Below are calculated surface energy and mean nearest-neighbour distance for 7 films that contain cobalt. Method: SevenNet-0, program: SevenNet 0.13.0.

| crystal | crystal structure | film | surface energy (J/m²) | mean nearest-neighbour distance (Å) |
|---|---|---|---|---|
| Al2CoRu(110) | P4/mmm | 8.2 Å | 2.31 | 2.460 |
| Co4Ni(001) | Immm | 6.1 Å | 2.19 | 2.417 |
| Al8Co3(100) | C2/m | 4.0 Å | 1.24 | 2.385 |
| CoCuSi2(010) | Pmc2_1 | 5.8 Å | 1.40 | 2.324 |
| TiCoNiSi2(100) | I-4m2 | 5.4 Å | 1.94 | 2.318 |
| MnCoAs2(100) | Pmn2_1 | 6.9 Å | 1.17 | 2.305 |
| CoWB(001) | Pnma | 13.1 Å | 3.69 | 2.161 |

Within this table, knowing the surface energy doesn't help much in guessing the mean nearest-neighbour distance. The mean nearest-neighbour distance runs from 2.161 Å for CoWB(001) up to 2.460 Å for Al2CoRu(110).